**Mean nearest-neighbour distance and bulk modulus of crystals that contain rubidium**

For 18 crystals that contain rubidium, the mean nearest-neighbour distance and bulk modulus given here were computed at the PBEsol level using Quantum ESPRESSO. The mean atomic mass requires no calculation beyond the chemical formula of each crystal.

| crystal | structure | mean atomic mass (u) | mean nearest-neighbour distance (Å) | bulk modulus (GPa) |
|---|---|---|---|---|
| Rb3VO8 | I-42m | 36.3 | 1.82 | 34 |
| Rb2IBrO6 | R3m | 47.4 | 2.01 | 22 |
| Rb2MgZnH6 | Fm-3m | 26.7 | 2.10 | 43 |
| CsRbSb2O6 | Fm-3m | 55.8 | 2.22 | 124 |
| Rb2MgF4 | I4/mmm | 38.7 | 2.25 | 44 |
| RbKF2 | P4/mmm | 40.6 | 2.73 | 31 |
| RbScS2 | R-3m | 48.6 | 2.75 | 52 |
| RbBiS2 | R-3m | 89.6 | 2.95 | 42 |
| CsRbPtI6 | F-43m | 130.5 | 2.96 | 12 |
| Rb2ClF | P4/mmm | 56.3 | 3.10 | 20 |
| Rb4Cl3F | Pm-3m | 58.4 | 3.19 | 18 |
| RbSr2AsI2 | P-6m2 | 98.2 | 3.32 | 23 |
| CsRb3Cl4 | Im-3m | 66.4 | 3.41 | 20 |
| Rb2Se | antifluorite | 83.3 | 3.44 | 15 |
| Rb2IBr | P4/mmm | 94.4 | 3.54 | 12 |
| Cs3RbBr4 | Pm-3m | 100.5 | 3.56 | 13 |
| CsRbI2 | P-3m1 | 118.0 | 3.70 | 10 |
| Cs3RbI4 | Pm-3m | 124.0 | 3.78 | 10 |

Although their mean nearest-neighbour distances are almost equal, at 2.22 Å and 2.25 Å, CsRbSb2O6 and Rb2MgF4 differ markedly in bulk modulus: 124 GPa against 44 GPa. Taken as a whole, the entries with a larger mean nearest-neighbour distance show a lower bulk modulus in most cases. RbScS2 and Rb2IBrO6 run counter to this tendency. RbScS2 has the larger mean nearest-neighbour distance of the two, 2.75 Å against 2.01 Å, but a higher bulk modulus, 52 GPa against 22 GPa.